### Crystals of four elements: minimum direct gap and effective hole mass

We calculated the minimum direct gap and effective hole mass of 8 crystals of four elements with vdW-DF-cx, using SIESTA, and list them in the table. The crystal structures had been relaxed beforehand with a different method, PBE+D3(BJ). Only the mean atomic mass is not a calculated result. It is obtained from the formula.

```json
[
  {"crystal": "GaB3PN3", "structure": "Pmm2", "minimum direct gap (eV)": 1.6, "mean atomic mass (u)": 22, "hole mass (mₑ)": 0.48},
  {"crystal": "AlB3PN3", "structure": "Pmm2", "minimum direct gap (eV)": 1.6, "mean atomic mass (u)": 17, "hole mass (mₑ)": 0.47},
  {"crystal": "WMoSeS3", "structure": "Cm", "minimum direct gap (eV)": 1.5, "mean atomic mass (u)": 76, "hole mass (mₑ)": 0.72},
  {"crystal": "W2MoSe3S3", "structure": "Cm", "minimum direct gap (eV)": 1.5, "mean atomic mass (u)": 89, "hole mass (mₑ)": 0.73},
  {"crystal": "ZrHfSnS6", "structure": "P3m1", "minimum direct gap (eV)": 1.4, "mean atomic mass (u)": 65, "hole mass (mₑ)": 0.68},
  {"crystal": "WMoSe2S2", "structure": "Pm", "minimum direct gap (eV)": 1.4, "mean atomic mass (u)": 84, "hole mass (mₑ)": 0.78},
  {"crystal": "Al8Te3Se3S2", "structure": "P3m1", "minimum direct gap (eV)": 1.3, "mean atomic mass (u)": 56, "hole mass (mₑ)": 0.33},
  {"crystal": "W3MoSe5S3", "structure": "P3m1", "minimum direct gap (eV)": 1.1, "mean atomic mass (u)": 95, "hole mass (mₑ)": 1.02}
]
```

The effective hole mass and the mean atomic mass largely go together: a larger effective hole mass usually comes with a higher mean atomic mass. GaB3PN3 and Al8Te3Se3S2 provide a counterexample. The effective hole mass of GaB3PN3 is larger (0.48 mₑ against 0.33 mₑ), but the mean atomic mass of GaB3PN3 is lower (22 u against 56 u). If we separate the 4 crystals that contain molybdenum from the rest, their mean effective hole mass is 0.81 mₑ, compared with 0.49 mₑ for the rest. The largest effective hole mass belongs to W3MoSe5S3 (1.02 mₑ) and the smallest to Al8Te3Se3S2 (0.33 mₑ). Calculations of this kind do not tell us whether all of these crystals can actually be made, and some of them exist only on paper.